Mean nearest-neighbour distance and surface energy for a set of films with (010) faces

The table lists the mean nearest-neighbour distance and surface energy of 17 films with (010) faces, calculated with PET-MAD-S 1.6 in UPET.

```
crystal            crystal structure    film  mean nearest-neighbour distance (Å)  surface energy (J/m²)
NbMoAs2(010)                  P2_1/m   6.9 Å                               2.4807                    1.7
GaAlSb2(010)                      Cm   8.3 Å                               2.7484                    0.4
AlGa2P2N(010)                     Cm   5.5 Å                               2.0359                    1.0
Sr2Si(010)                      Pnma  10.3 Å                               3.1064                    0.7
ZnBe2CdTe3Se(010)                 Cm   4.1 Å                               2.3484                    0.3
Y2O3(010)                       Pbcn  11.6 Å                               2.2023                    1.7
PbF2(010)                       Pnma   5.8 Å                               2.3731                    0.4
YScInN3(010)                    Imm2   7.1 Å                               2.2866                    1.1
AlIn3As4(010)                     Cm   8.4 Å                               2.5323                    0.6
TaVF(010)                         Cm   4.6 Å                               2.0723                    1.8
LiC(010)                        Immm  12.0 Å                               1.7225                    1.0
IrRuGe2(010)                  Pmn2_1   5.9 Å                               2.4821                    2.3
ZrHfO4(010)                     Pmmn   5.4 Å                               2.0660                    2.0
Sn3PbO8(010)                    Cmmm  10.4 Å                               2.0406                    1.1
Ca2SnO4(010)                    Pbam   4.8 Å                               2.0998                    1.5
TaNbAsP(010)                    Imm2   6.8 Å                               2.5085                    2.5
Ti2Al2CN(010)                   Imm2   4.2 Å                               2.0521                    1.5
```

The surface energy is highest for TaNbAsP(010), at 2.5 J/m², and lowest for ZnBe2CdTe3Se(010), at 0.3 J/m². In this table, surface energy and mean nearest-neighbour distance show no clear relation.